Films with (100) faces: electron affinity, mean nearest-neighbour distance and band gap

The table below lists the electron affinity, mean nearest-neighbour distance and band gap of 12 films with (100) faces, all calculated with r2SCAN in VASP.

| crystal | crystal structure | film | electron affinity (eV) | mean nearest-neighbour distance (Å) | band gap (eV) |
|---|---|---|---|---|---|
| Al2O3(100) | C2/m | 17.4 Å | 1.88 | 1.78 | 5.233 |
| ZrO2(100) | P4_2/nmc | 3.6 Å | 2.38 | 1.99 | 4.040 |
| Sr2HfSnO6(100) | I4/m | 11.4 Å | 3.08 | 2.12 | 3.243 |
| MgZn3CdSe5(100) | Imm2 | 4.1 Å | 3.36 | 2.41 | 2.629 |
| Pb2SeS(100) | Pmn2_1 | 4.3 Å | 3.08 | 2.77 | 1.883 |
| YSc2In3N6(100) | C2/m | 13.9 Å | 2.69 | 2.28 | 1.719 |
| ZrHfS4(100) | I-4m2 | 10.1 Å | 5.07 | 2.43 | 1.260 |
| Sn4PbSe5(100) | I4/mmm | 8.5 Å | 3.63 | 2.79 | 0.995 |
| Ga5P4N(100) | Imm2 | 5.6 Å | 4.69 | 2.17 | 0.842 |
| Al2Ga3Sb5(100) | Imm2 | 6.5 Å | 4.68 | 2.66 | 0.259 |
| NaAlGe(100) | P4/nmm | 8.3 Å | 3.12 | 2.72 | 0.201 |
| CuBiSeO(100) | P4/nmm | 9.7 Å | 4.07 | 2.30 | 0.181 |

The electron affinity ranges from 1.88 eV for Al2O3(100) up to 5.07 eV for ZrHfS4(100). In most cases, a crystal whose electron affinity is larger has a smaller band gap. Compare ZrHfS4(100) with NaAlGe(100). Although ZrHfS4(100) has the larger electron affinity of the two (5.07 eV and 3.12 eV), its band gap of 1.260 eV is larger than the 0.201 eV of NaAlGe(100). The same thing happens with MgZn3CdSe5(100) and YSc2In3N6(100). Although MgZn3CdSe5(100) has a larger electron affinity than YSc2In3N6(100) (3.36 eV versus 2.69 eV), its band gap is larger (2.629 eV versus 1.719 eV). Sr2HfSnO6(100) and NaAlGe(100) have nearly the same electron affinity (3.08 eV and 3.12 eV), but their band gap differs clearly: 3.243 eV against 0.201 eV. Among the crystals in the table, 4 contain oxygen. Their mean electron affinity is 2.85 eV, whereas the mean for the others is 3.79 eV.